**Table: band gap and mean nearest-neighbour distance for crystals that contain silicon**

This table lists the band gap and mean nearest-neighbour distance of 15 crystals that contain silicon. All values were calculated with LDA in VASP 6.6.1. Keep in mind that LDA tends to give band gaps smaller than measured values.

```
crystal       structure  band gap (eV)  mean nearest-neighbour distance (Å)
BaLaAuSi3          Amm2            0.0                                 2.67
SiGe2Pb           P-4m2            0.0                                 2.50
NbCrSiC            Pmm2            0.0                                 2.18
Si3Ge2SnC2         P3m1            0.0                                 2.14
Nb2Si2Ge3C         Cmm2            0.0                                 2.22
SiGe               Pmm2            0.3                                 2.37
SiGe        zinc blende            0.4                                 2.38
OsSi              P2_13            0.5                                 2.37
Si5SnC6            P3m1            0.7                                 1.89
SiGeP2             P3m1            0.9                                 2.29
Si3Ge3N8           Imm2            2.1                                 1.85
Si3SnO8            P3m1            3.2                                 1.63
SiGeO4               C2            4.4                                 1.64
Sc2Si2O7           C2/m            4.4                                 1.70
Li2Si2O5           Ccc2            5.2                                 1.67
```

The mean nearest-neighbour distance and the band gap tend to move in opposite directions in this table. A crystal with a larger mean nearest-neighbour distance will most often have a smaller band gap. A few may break the pattern. Here is a case that breaks the rule. OsSi has a mean nearest-neighbour distance of 2.37 Å, Si3Ge2SnC2 one of 2.14 Å. So the mean nearest-neighbour distance is larger for OsSi. Its band gap is 0.5 eV, though, and that is larger than 0.0 eV for Si3Ge2SnC2. The mean band gap is 4.3 eV for the 4 crystals that contain oxygen. It is 0.4 eV for the others in the table.